### Calculated shear modulus, mean nearest-neighbour distance and transverse speed of sound: crystals that contain indium

Here 9 crystals that contain indium are listed with shear modulus, mean nearest-neighbour distance and transverse speed of sound. These values were calculated in UPET with PET-OMAD-S.

```
crystal	structure	shear modulus (GPa)	mean nearest-neighbour distance (Å)	transverse speed of sound (km/s)
MgTiAlInN4	P3m1	67.0	2.00	3.789
AlGa4In3N8	Pm	75.2	1.97	3.482
ScInN2	Pmc2_1	42.4	2.11	2.834
AlGa2InS6	R3	32.0	2.40	2.762
Al2GaInB2Sb6	C2	28.6	2.51	2.317
AlIn3SbAsP2	Cm	26.1	2.51	2.316
Al2InSb2As	P3m1	25.1	2.62	2.312
In8As7P	Pm	26.5	2.61	2.198
InSb	C2/m	10.6	3.25	1.189
```

The mean nearest-neighbour distance is largest for InSb (3.25 Å). It is smallest for AlGa4In3N8 (1.97 Å). A higher shear modulus mostly goes with a smaller mean nearest-neighbour distance. This is a tendency, not a strict rule. The tendency fails for In8As7P and AlIn3SbAsP2. The shear modulus is 26.5 GPa for In8As7P and 26.1 GPa for AlIn3SbAsP2. The mean nearest-neighbour distance is 2.61 Å for In8As7P and 2.51 Å for AlIn3SbAsP2, so that of In8As7P is larger.